So what's in the table: 8 point defects in crystals that contain oxygen, with maximum atomic spin moment and gap between filled and empty levels for each, worked out using PBEsol in GPAW. The atomic positions and cells were relaxed with PBE first.

| crystal | crystal structure | defect | max. spin moment of an atom (μB) | gap between filled and empty levels (eV) |
|---|---|---|---|---|
| YNbSi2O8 | I-4m2 | 25% Ga | 0.1 | 0.00 |
| Ga4GeO8 | C2/m | Zn-doped, cell of 26 atoms | 0.1 | 0.00 |
| HfSiO4 | F-43m | B-doped, cell of 24 atoms | 0.1 | 0.00 |
| SiO2 | C2 | 12.5% Ga | 0.2 | 0.09 |
| MgZnO2 | P3m1 | 16.7% N, +0.8% biaxial strain in the (0001) plane | 0.2 | 0.00 |
| Y2TaNbO8 | C2 | 6.25% N | 0.2 | 0.52 |
| YTaO4 | C2/c | Ta vacancy, cell of 23 atoms | 0.7 | 0.13 |
| Li2V3MnO8 | R3m | O vacancy (next to 1 Mn and 3 V), cell of 27 atoms | 4.1 | 0.10 |

In most cases, a crystal with a larger maximum atomic spin moment also has a larger gap between filled and empty levels. The O vacancy in Li2V3MnO8 and Y2TaNbO8 with 6.25% N don't follow the trend. The maximum atomic spin moment of the O vacancy in Li2V3MnO8 is 4.1 μB, that of Y2TaNbO8 with 6.25% N 0.2 μB, yet the O vacancy in Li2V3MnO8 has the smaller gap between filled and empty levels: 0.10 eV against 0.52 eV. Averaged over the 3 crystals that contain yttrium, gap between filled and empty levels comes to 0.22 eV. For all the others it's 0.04 eV.